## Data set on crystals that contain zinc: effective electron mass and minimum direct gap

Listed below are 17 crystals that contain zinc and their effective electron mass and minimum direct gap, each computed in VASP 6.6.1 with SCAN. The crystal structures used here had previously been relaxed with r2SCAN.

```
crystal             electron mass (mₑ)  minimum direct gap (eV)
ZnWO4 (P2/c)                     1.373                      3.1
Zn2SnF6 (P-62m)                  0.497                      3.8
MgZn2CdSi2O8 (C2)                0.361                      3.2
ScZn3InO6 (R3m)                  0.304                      1.4
HfZn4SnO8 (P2/m)                 0.270                      2.2
MgZn2PbTe4 (P-4m2)               0.246                      1.6
ZnGa2S4 (I-4)                    0.243                      2.9
Zn2Ge2AsP3 (C2)                  0.225                      1.4
MgZn2CdO4 (R3m)                  0.200                      0.7
Zn3SeS2 (Cm)                     0.174                      2.2
Zn3GaInO6 (R3m)                  0.169                      0.8
Zn2SeS (Cm)                      0.159                      2.1
Zn5HgSe2S4 (Cm)                  0.147                      1.3
Zn2Cd3HgS6 (Cm)                  0.144                      1.3
Zn2HgS3 (P3m1)                   0.138                      0.6
Zn5TeSe2S2 (I-4m2)               0.137                      1.6
ZnHgS2 (Cm)                      0.103                      0.8
```

In general, the minimum direct gap is larger where the effective electron mass is larger. Compare MgZn2CdO4 and Zn5TeSe2S2: the effective electron mass is larger for MgZn2CdO4 (0.200 mₑ against 0.137 mₑ), whereas the minimum direct gap of MgZn2CdO4 is smaller (0.7 eV against 1.6 eV). This does not follow the tendency. The 4 crystals that contain mercury have a mean minimum direct gap of 1.0 eV, against 2.1 eV for the rest. MgZn2PbTe4 and ZnGa2S4 have nearly the same effective electron mass (0.246 mₑ and 0.243 mₑ) but clearly different minimum direct gaps (1.6 eV and 2.9 eV). The minimum direct gaps range from 0.6 eV for Zn2HgS3 to 3.8 eV for Zn2SnF6.